**Calculated longitudinal speed of sound and bulk modulus of crystals of three elements**

For 18 crystals of three elements we calculated the longitudinal speed of sound and bulk modulus with PET-OMat-S in UPET 0.3.1. The values are set out in the following table. The mean atomic mass is derived from the formula, not from the calculations.

<table>
<tr><th>crystal</th><th>structure</th><th>longitudinal speed of sound (km/s)</th><th>mean atomic mass (u)</th><th>bulk modulus (GPa)</th></tr>
<tr><td>LaPd2Pt3</td><td>Cmmm</td><td>4.1</td><td>156.2</td><td>150</td></tr>
<tr><td>In7As5P2</td><td>R3m</td><td>4.1</td><td>88.6</td><td>51</td></tr>
<tr><td>TaGaC2</td><td>P6_3mc</td><td>5.2</td><td>68.7</td><td>152</td></tr>
<tr><td>MnPtTe2</td><td>P-3m1</td><td>3.2</td><td>126.3</td><td>80</td></tr>
<tr><td>NbCrN2</td><td>Fd-3m</td><td>7.8</td><td>43.2</td><td>300</td></tr>
<tr><td>CrMo3N4</td><td>P2/m</td><td>8.4</td><td>49.5</td><td>326</td></tr>
<tr><td>Mg3AlSi8</td><td>R-3m</td><td>6.9</td><td>27.0</td><td>62</td></tr>
<tr><td>RuWO4</td><td>P-42_1m</td><td>6.6</td><td>58.2</td><td>234</td></tr>
<tr><td>TiTaCo6</td><td>P4/mmm</td><td>5.8</td><td>72.8</td><td>209</td></tr>
<tr><td>HgAsSe2</td><td>R-3m</td><td>3.0</td><td>108.4</td><td>52</td></tr>
<tr><td>In3As2P</td><td>Imm2</td><td>4.2</td><td>87.5</td><td>51</td></tr>
<tr><td>V2Mn2O7</td><td>C2/m</td><td>6.1</td><td>29.4</td><td>97</td></tr>
<tr><td>GdAgPb</td><td>P6_3/mmc</td><td>3.0</td><td>157.4</td><td>56</td></tr>
<tr><td>KNa2Sb</td><td>Heusler</td><td>3.4</td><td>51.7</td><td>18</td></tr>
<tr><td>MgFePd</td><td>Imma</td><td>5.0</td><td>62.2</td><td>102</td></tr>
<tr><td>Mn4Sb3As</td><td>P-6m2</td><td>3.9</td><td>82.5</td><td>59</td></tr>
<tr><td>ZnWSe4</td><td>Pnc2</td><td>3.5</td><td>94.2</td><td>54</td></tr>
<tr><td>Ti2AlCu</td><td>Pmmm</td><td>6.0</td><td>46.6</td><td>114</td></tr>
</table>

Broadly, longitudinal speed of sound and mean atomic mass move in opposite directions: where the longitudinal speed of sound is higher, the mean atomic mass is usually lower. Compare In3As2P with KNa2Sb: longitudinal speed of sound 4.2 km/s against 3.4 km/s, mean atomic mass 87.5 u against 51.7 u. Here the higher longitudinal speed of sound comes with a higher mean atomic mass, contrary to the tendency. Splitting the table, the 4 crystals that contain arsenic give a mean longitudinal speed of sound of 3.8 km/s and the others 5.4 km/s.